**Table of point defects in crystals that contain tin with their gap between filled and empty levels and maximum atomic spin moment**

Here we compare 6 point defects in crystals that contain tin by their gap between filled and empty levels and maximum atomic spin moment. All values come from calculations with PBE in CP2K. A relaxation with r2SCAN precedes these calculations and supplies the structures.

```
crystal,crystal structure,defect,gap between filled and empty levels (eV),max. spin moment of an atom (μB)
Mg2SiSnO6,R3,"Ga-doped, cell of 40 atoms",0.00,0.13
Si4SnC5,I-4m2,"C vacancy (site 1 of 3), cell of 49 atoms",0.02,0.36
Si5SnC6,P31m,"Fe-doped, cell of 36 atoms",0.00,3.32
KSn2Cl5,I4/mcm,12.5% In,0.38,0.63
Si7Sn,I-42m,"Co-doped, cell of 32 atoms",0.00,0.76
HfSn3S8,R-3m,"far pair of P dopants, cell of 48 atoms",0.20,0.79
```

The data give no clear link between the gap between filled and empty levels and the maximum atomic spin moment.